## Calculated bulk modulus, Young's modulus, transverse speed of sound and density of crystals that contain oxygen

Calculations with r2SCAN in VASP gave the bulk modulus, Young's modulus, transverse speed of sound and density of 6 crystals that contain oxygen, which the table reports.

| crystal | structure | bulk modulus (GPa) | Young's modulus (GPa) | transverse speed of sound (km/s) | density (g/cm³) |
|---|---|---|---|---|---|
| GdLuO3 | P3m1 | 152.76 | 126.61 | 2.2 | 9.355 |
| SrPd2O6 | P-31m | 98.26 | 90.96 | 2.5 | 5.273 |
| TlBiO3 | cubic perovskite | 119.46 | 162.66 | 2.5 | 9.914 |
| SnSiO4 | Cmmm | 259.69 | 356.99 | 4.9 | 5.916 |
| MgAl2O4 | spinel | 204.21 | 277.19 | 5.5 | 3.586 |
| Al2O3 | R-3c | 259.72 | 415.36 | 6.5 | 3.994 |

In the table, the density of TlBiO3 (9.914 g/cm³) is the highest, and that of MgAl2O4 (3.586 g/cm³) the lowest. Ordering the crystals by density shows that the transverse speed of sound is generally lower where the density is higher. The tendency does not hold for TlBiO3 compared with GdLuO3. Although the density of TlBiO3 is higher, at 9.914 g/cm³ against 9.355 g/cm³, its transverse speed of sound of 2.5 km/s is higher than the 2.2 km/s of GdLuO3.